### Calculated substitution energy and maximum atomic spin moment of point defects in crystals that contain oxygen

The substitution energy and maximum atomic spin moment shown below were computed for 11 point defects in crystals that contain oxygen using PBEsol in VASP.

| crystal | crystal structure | defect | substitution energy (eV) | max. spin moment of an atom (μB) |
|---|---|---|---|---|
| TiFeO3 | R-3 | Co-doped, cell of 40 atoms | 0.483 | 3.56 |
| CrBO3 | R-3c | Sn-doped, cell of 40 atoms | 2.372 | 2.97 |
| Mn3O4 | I4_1/amd | Fe-doped, cell of 28 atoms | 0.716 | 4.04 |
| TiSiO4 | F-43m | Ga-doped, cell of 24 atoms | 5.568 | 0.07 |
| ZnCr2Se2O2 | Cm | P-doped, cell of 28 atoms | 0.994 | 2.93 |
| Al2GaInO6 | R3 | Pb-doped, cell of 40 atoms | 6.868 | 0.23 |
| ZnSnBi2O6 | R3 | Ti-doped, cell of 40 atoms | -2.857 | 0.71 |
| SnSeO4 | Pnma | Fe-doped, cell of 24 atoms | 1.818 | 3.48 |
| ZrO2 | P2_1/c | Na-doped, cell of 24 atoms | 11.767 | 0.60 |
| MgZn4CdO6 | Pmm2 | Mn-doped, cell of 24 atoms | 0.385 | 4.20 |
| ScAuO2 | R-3m | Sn-doped, cell of 28 atoms | 6.423 | 0.26 |

On the whole, the substitution energy is lower where the maximum atomic spin moment is larger, although the trend is not strict. An example of an exception is provided by Fe-doped Mn3O4 and Ti-doped ZnSnBi2O6. The maximum atomic spin moment is larger for Fe-doped Mn3O4 (4.04 μB) than for Ti-doped ZnSnBi2O6 (0.71 μB), but the substitution energy is higher for Fe-doped Mn3O4, at 0.716 eV against -2.857 eV.

The comparison of Na-doped ZrO2 with Ga-doped TiSiO4 gives a further case of this kind. With a maximum atomic spin moment of 0.60 μB, Na-doped ZrO2 lies above Ga-doped TiSiO4 at 0.07 μB, and still its substitution energy (11.767 eV) is higher than that of Ga-doped TiSiO4 (5.568 eV). Of all entries, Mn-doped MgZn4CdO6 shows the largest maximum atomic spin moment and Ga-doped TiSiO4 the smallest.

Throughout, the defects are neutral, and the energies assume that atoms are exchanged with the pure elements.